**Density and electronic permittivity of crystals that contain fluorine from calculation**

Calculations with PBEsol in VASP 6.6.1 supply the density and electronic permittivity of 7 crystals that contain fluorine, and the table collects the results.

| crystal | structure | density (g/cm³) | electronic relative permittivity |
|---|---|---|---|
| KSbF6 | Fm-3m | 2.46 | 1.663 |
| K2CaF4 | I4/mmm | 2.51 | 2.015 |
| CsKGeF6 | P3m1 | 3.82 | 2.099 |
| GaF3 | ReO3 type | 3.90 | 2.161 |
| NaAgF2 | R-3m | 5.28 | 2.963 |
| NbTlF8 | Amm2 | 5.43 | 3.039 |
| TiTl2F6 | P-3m1 | 6.63 | 3.328 |

Sorting the crystals by electronic permittivity gives exactly the same order as sorting them by density, without a single exception.